### Shear modulus, elastic constant C12 and elastic constant C44 for a set of crystals that contain zinc

Each row of the table below is one of 12 crystals that contain zinc. The columns give the shear modulus, elastic constant C12 and elastic constant C44, which we calculated with PET-MAD-S 1.6 in UPET.

```json
[
  {"crystal": "ScZn2Te3H (P-6m2)", "shear modulus (GPa)": 23, "C12 (GPa)": 49, "C44 (GPa)": 18},
  {"crystal": "ZnCd2S3 (I-4m2)", "shear modulus (GPa)": 20, "C12 (GPa)": 37, "C44 (GPa)": 29},
  {"crystal": "Sc2ZnPd (Heusler)", "shear modulus (GPa)": 39, "C12 (GPa)": 71, "C44 (GPa)": 49},
  {"crystal": "Zn2Cd3HgS6 (P3m1)", "shear modulus (GPa)": 18, "C12 (GPa)": 49, "C44 (GPa)": 16},
  {"crystal": "K2ZnCdSb2 (P-6m2)", "shear modulus (GPa)": 18, "C12 (GPa)": 24, "C44 (GPa)": 13},
  {"crystal": "ZnCdAsI (R3m)", "shear modulus (GPa)": 12, "C12 (GPa)": 36, "C44 (GPa)": 8},
  {"crystal": "ZnPb2TeSe2 (I4/mmm)", "shear modulus (GPa)": 16, "C12 (GPa)": 38, "C44 (GPa)": 6},
  {"crystal": "ZnCu2GeS4 (I-42m)", "shear modulus (GPa)": 33, "C12 (GPa)": 65, "C44 (GPa)": 47},
  {"crystal": "Zn3TeSeS (P3m1)", "shear modulus (GPa)": 29, "C12 (GPa)": 38, "C44 (GPa)": 26},
  {"crystal": "Zn4WO7 (F-43m)", "shear modulus (GPa)": 36, "C12 (GPa)": 142, "C44 (GPa)": 56},
  {"crystal": "ZnSiO3 (R-3)", "shear modulus (GPa)": 80, "C12 (GPa)": 163, "C44 (GPa)": 36},
  {"crystal": "ZnPd (CsCl type)", "shear modulus (GPa)": 26, "C12 (GPa)": 132, "C44 (GPa)": 81}
]
```

Of all the crystals, ZnSiO3 had the highest shear modulus (80 GPa), while ZnCdAsI had the lowest (12 GPa). The elastic constant C12 and the shear modulus tended to move together. Crystals whose elastic constant C12 was higher mostly had a shear modulus that was higher. The trend did not hold for every pair. ScZn2Te3H had the higher elastic constant C12 (49 GPa against 38 GPa), yet its shear modulus (23 GPa) was lower than that of Zn3TeSeS (29 GPa). Averaged over the 4 crystals that contain cadmium, the shear modulus was 17 GPa. Averaged over the others, it was 35 GPa.

These results did not show whether each of the crystals can be made in practice, and some of them exist only on paper.